## Table of ionisation energy, electron affinity and band gap for films with (001) faces

This table holds ionisation energy, electron affinity and band gap for 11 films with (001) faces. The values come from PBEsol calculations run in GPAW. The geometries were taken from an earlier relaxation with PBE.

| crystal | crystal structure | film | ionisation energy (eV) | electron affinity (eV) | band gap (eV) |
|---|---|---|---|---|---|
| Ba2SnO4(001) | I4/mmm | 20.2 Å | 3.758 | 1.5 | 2.3 |
| Ba2TiO4(001) | I4/mmm | 20.2 Å | 3.267 | 1.5 | 1.8 |
| TlCl(001) | rock salt | 6.5 Å | 5.691 | 2.4 | 3.3 |
| MgSiO3(001) | C2/c | 9.9 Å | 6.187 | 3.4 | 2.8 |
| SiGe6(001) | C2/m | 9.2 Å, H-capped | 4.362 | 3.7 | 0.7 |
| ZrTiO4(001) | – | 8 Å, O at the surface | 6.263 | 3.8 | 2.4 |
| Ti2Ge3O10(001) | – | 7 Å, Ti at the surface | 5.441 | 4.0 | 1.4 |
| Sn(001) | diamond | 10.0 Å, H-capped | 4.858 | 4.5 | 0.4 |
| SiO2(001) | rutile | 6.7 Å | 6.792 | 4.7 | 2.1 |
| ZnWO4(001) | P2/c | 10.0 Å | 7.795 | 4.8 | 3.0 |
| GeO2(001) | – | 7 Å, Ge at the surface | 6.902 | 6.6 | 0.3 |

The ionisation energy and the electron affinity tend to rise together: a higher ionisation energy usually comes with a larger electron affinity. MgSiO3(001) and Sn(001) go against this. The ionisation energy is 6.187 eV for MgSiO3(001) and 4.858 eV for Sn(001), while the electron affinity is 3.4 eV for MgSiO3(001) and 4.5 eV for Sn(001), so MgSiO3(001) has the smaller electron affinity despite its higher ionisation energy. A mean electron affinity of 4.8 eV holds for the 3 crystals that contain germanium, compared with 3.3 eV for the others.